Table: Debye temperature and elastic constant C44 for crystals that contain aluminium

The following table gives the Debye temperature and elastic constant C44 of 10 crystals that contain aluminium. Every value in it was calculated with r2SCAN in GPAW 26.7.0.

| crystal | structure | elastic Debye temperature (K) | C44 (GPa) |
|---|---|---|---|
| Al2Ir | antifluorite | 307.24 | 48.07 |
| AlCdAsSe | R3m | 275.27 | 24.15 |
| Al3CuAs2Te2 | P-4m2 | 311.10 | 43.45 |
| AlGaInAs3 | P3m1 | 319.00 | 33.72 |
| Mg2AlCuSe4 | I-42m | 273.14 | 28.94 |
| AlP | NiAs type | 561.84 | 40.59 |
| LiAlCd2Te4 | I-42m | 179.44 | 20.99 |
| AlCdCuHgSe4 | I-4 | 214.77 | 29.67 |
| Al4SbAsP2 | P-42m | 424.58 | 56.03 |
| AlGaInSb3 | P3m1 | 250.05 | 25.56 |

If I compare two crystals from the table, the one with the higher Debye temperature more often than not has the higher elastic constant C44. Not every pair fits. For AlCdAsSe and AlCdCuHgSe4 the Debye temperature is 275.27 K and 214.77 K, the elastic constant C44 24.15 GPa and 29.67 GPa, so AlCdAsSe has the lower elastic constant C44 in spite of its higher Debye temperature.